Calculated band gap, electron affinity and ionisation energy in films with (11-20) faces

Calculations with RPBE in SIESTA gave band gap, electron affinity and ionisation energy for 8 films with (11-20) faces. The table collects the results. The crystal structures had been relaxed beforehand with PBE.

```
crystal	crystal structure	film	band gap (eV)	electron affinity (eV)	ionisation energy (eV)
ZnS(11-20)	P6_3mc	3.8 Å	3.6	2.627	6.236
Mg2ZnCdS4(11-20)	P3m1	6.0 Å	2.9	2.981	5.877
MgZn4Te5(11-20)	R3m	4.4 Å	2.8	2.615	5.452
AlAs(11-20)	wurtzite	8.1 Å	1.8	3.525	5.340
Ga2AsP(11-20)	R3m	4.0 Å	2.0	3.247	5.203
AlGaPN(11-20)	P3m1	10.6 Å	0.5	4.313	4.835
La2ZnP2Te(11-20)	P-6m2	6.9 Å	0.8	2.963	3.740
Ba3SbN(11-20)	P6_3/mmc	15.2 Å	0.8	0.460	1.270
```

The table shows a tendency. As the ionisation energy grows, the band gap mostly grows as well. The tendency fails for AlGaPN(11-20) and Ba3SbN(11-20). The ionisation energy is 4.835 eV for AlGaPN(11-20) and 1.270 eV for Ba3SbN(11-20). The band gap is 0.5 eV for AlGaPN(11-20) and 0.8 eV for Ba3SbN(11-20), so that of AlGaPN(11-20) is smaller. Averaged over the 3 crystals that contain phosphorus, the band gap is 1.1 eV. Averaged over the others, it is 2.4 eV.